For 6 single layers, the ionisation energy, electron affinity and minimum direct gap were calculated with PBEsol+D3(BJ) in Quantum ESPRESSO 7.5 and are given below. Geometries were taken from a prior relaxation with PBE+D3(BJ).

```
crystal   ionisation energy (eV)  electron affinity (eV)  minimum direct gap (eV)
Sb2TeSeS                   5.139                    4.54                      0.9
Sb2Se3                     5.211                    4.46                      0.8
GaS                        6.276                    3.93                      2.4
Sb2Te3                     4.944                    4.23                      0.9
CdCl2                      7.966                    4.13                      3.8
SnO                        5.454                    2.49                      3.1
```

The largest electron affinity belongs to Sb2TeSeS and the smallest electron affinity to SnO. Crystals with a larger electron affinity tend to have a smaller minimum direct gap.

Sb2TeSeS has a larger electron affinity than Sb2Se3, 4.54 eV against 4.46 eV, but a larger minimum direct gap, 0.9 eV against 0.8 eV. This runs against the trend. Averaged over the 3 crystals that contain antimony, the electron affinity is 4.41 eV, against 3.52 eV for the rest.